Below are calculated formation energy, density and mean nearest-neighbour distance for 13 crystals that contain niobium. The method throughout is PBEsol, and the code is Quantum ESPRESSO.

```
crystal              formation energy (eV/atom)  density (g/cm³)  mean nearest-neighbour distance (Å)
NbAu7 (Im-3m)                              0.17            17.88                                 2.81
Nb3Hg (Pm-3n)                              0.06            11.14                                 2.69
NbCo6Si3Ge3 (P6mm)                        -0.44             7.98                                 2.36
ZrNbN2 (P4/mmm)                           -1.57             7.92                                 2.23
NbWSi4 (Cmme)                             -0.51             7.76                                 2.63
Ta2NbVO8 (Pmmm)                           -2.63             7.72                                 2.00
Zr2TiNb2N5 (R-3m)                         -1.65             7.51                                 2.19
NbAsP (Cm)                                -0.67             6.60                                 2.51
BaSrTiNbO6 (P4/mmm)                       -3.12             6.01                                 2.14
YNbO4 (P4/nbm)                            -3.26             5.70                                 1.96
KSrZrNbO6 (P4/nmm)                        -2.98             5.03                                 2.17
Li2NbVO6 (Fm-3m)                          -2.32             3.83                                 2.03
Mg2Nb (Fddd)                               0.48             3.69                                 2.78
```

No crystal in the table has a mean nearest-neighbour distance above that of NbAu7 (2.81 Å) or below that of YNbO4 (1.96 Å). On the whole, the formation energy goes up as the mean nearest-neighbour distance goes up. Expect some exceptions. Take BaSrTiNbO6 (mean nearest-neighbour distance 2.14 Å, formation energy -3.12 eV/atom) and Ta2NbVO8 (mean nearest-neighbour distance 2.00 Å, formation energy -2.63 eV/atom). The first has the larger mean nearest-neighbour distance, but its formation energy is lower, which goes against the trend.